Crystals that contain phosphorus and their calculated volume per atom and band gap

For 10 crystals that contain phosphorus, the volume per atom and band gap were calculated with PBE+D3, using CP2K. The results are given in the table below. The mean atomic mass is given by the formula of each crystal and does not come from the calculations.

```
crystal        structure  volume per atom (Å³)  mean atomic mass (u)  band gap (eV)
ZnPbAsP             P3m1                25.382                  94.6          0.000
SrSbP             P4/nmm                29.118                  80.1          0.000
GaIn2P3            I-4m2                24.176                  65.4          0.664
Al4Sb3P               Cm                27.115                  63.0          0.680
Ga2AsP              P3m1                22.005                  61.3          0.762
Al2SbP             P-4m2                24.803                  51.7          0.620
Ba3Zn3P2TeO14       P321                15.031                  44.4          2.384
Al5InAs2P4            Cm                22.263                  43.6          1.092
Ca2P                R-3m                33.850                  37.0          0.000
AlBPN               P3m1                11.432                  20.7          1.385
```

Crystals with a larger band gap tend to have a smaller volume per atom. One exception concerns Al4Sb3P and Al2SbP. The band gap is larger for Al4Sb3P (0.680 eV) than for Al2SbP (0.620 eV), while the volume per atom of Al4Sb3P, at 27.115 Å³, is larger than that of Al2SbP, at 24.803 Å³.